In the unnamed code, with rVV10, the distance to the site's neighbours, substitution energy and change in volume per atom were calculated for 10 chlorine-doped crystals, and the table reports the results.

| crystal | crystal structure | defect | mean distance to neighbours (Å) | substitution energy (eV) | change in volume (%) |
|---|---|---|---|---|---|
| CrO3 | Ama2 | Cl-doped, cell of 32 atoms | 2.269 | 1.83 | 3.9 |
| TaWMo2S8 | Pmm2 | Cl-doped, cell of 24 atoms | 2.531 | 0.71 | -1.0 |
| WTe2 | P6_3/mmc | Cl-doped, cell of 24 atoms | 2.542 | -0.30 | -1.3 |
| W3MoS8 | P-6m2 | Cl-doped, cell of 36 atoms | 2.562 | 1.43 | -0.1 |
| Sc2GeTe2Se2 | R3m | Cl-doped, cell of 28 atoms | 2.685 | -0.66 | -0.7 |
| W3MoTe4Se4 | Pm | Cl-doped, cell of 24 atoms | 2.694 | -0.91 | -1.5 |
| Ge7SnSe8 | Cm | Cl-doped, cell of 32 atoms | 2.896 | -0.10 | -0.6 |
| Cd2SeS | P4/nmm | Cl-doped, cell of 32 atoms | 2.924 | -1.11 | 1.1 |
| Bi4Se3 | R-3m | Cl-doped, cell of 28 atoms | 2.996 | -0.41 | 0.4 |
| Bi2Se3 | R-3m | Cl-doped, cell of 35 atoms | 3.208 | -0.61 | 0.6 |

Of all entries, Cl-doped CrO3 shows the largest change in volume per atom and Cl-doped W3MoTe4Se4 the smallest, with 3.9 % and -1.5 % respectively. For these crystals, knowing the distance to the site's neighbours says little about the change in volume per atom. Averaged over the 3 crystals that contain tellurium, the change in volume per atom comes to -1.2 %. For the others the mean is 0.6 %.

All defects are taken as neutral, with energies referred to atoms exchanged with the pure elements.